Results for crystals of space group Cmmm: volume per atom and Fermi velocity

The table lists 7 crystals of space group Cmmm with their volume per atom and Fermi velocity. All values were calculated with PBE in GPAW.

| crystal | volume per atom (Å³) | mean Fermi velocity (×10⁵ m/s) |
|---|---|---|
| NiRu | 12.7 | 2.664 |
| CuIr | 13.7 | 4.141 |
| TiTaSi2 | 15.4 | 4.622 |
| TaGa | 16.8 | 5.505 |
| Ta2AlGa | 16.8 | 5.540 |
| TaRe | 16.4 | 6.435 |
| AlIn | 22.1 | 14.562 |

As a tendency, the volume per atom is larger in crystals whose Fermi velocity is higher. Compare TaRe with TaGa. The Fermi velocity is 6.435 ×10⁵ m/s for TaRe and 5.505 ×10⁵ m/s for TaGa. The volume per atom is 16.4 Å³ for TaRe and 16.8 Å³ for TaGa, so it is smaller for the crystal with the higher Fermi velocity.